**Calculated Fermi velocity and density of states near the Fermi level for crystals with the Heusler structure**

Here are 12 crystals with the Heusler structure with their Fermi velocity and density of states near the Fermi level, calculated with PBEsol using Elk 10.4.9. Only the mean atomic mass is not a result of the calculations, since it follows from the formula.

```
crystal  mean Fermi velocity (×10⁵ m/s)  DOS within 0.2 eV of the Fermi level (states/eV per atom)  mean atomic mass (u)
VAlOs2                             3.72                                                       0.27                114.60
NbAgRu2                            3.33                                                       1.22                100.73
Ti2AlMo                            3.17                                                       0.71                 54.67
TiZnNi2                            3.54                                                       0.76                 57.66
LiPd2Bi                            6.71                                                       0.44                107.19
Li2CdGe                            8.81                                                       0.33                 49.73
ZnNi2Ge                            6.33                                                       0.48                 63.85
LiAg2Sn                           12.15                                                       0.23                 85.35
LiIn2Pt                           10.84                                                       0.25                107.92
Ti2IrMo                            4.02                                                       0.79                 95.98
HfInPd2                            4.62                                                       0.58                126.54
AuPd2Bi                            7.83                                                       0.37                154.70
```

Broadly speaking, a crystal with a higher density of states near the Fermi level has a lower Fermi velocity, but the pattern is not strict. Against this, LiPd2Bi has a higher density of states near the Fermi level than VAlOs2 (0.44 states/eV per atom against 0.27 states/eV per atom), while its Fermi velocity is higher: 6.71 ×10⁵ m/s against 3.72 ×10⁵ m/s. A mean Fermi velocity of 9.63 ×10⁵ m/s holds for the 4 crystals that contain lithium, compared with 4.57 ×10⁵ m/s for the others.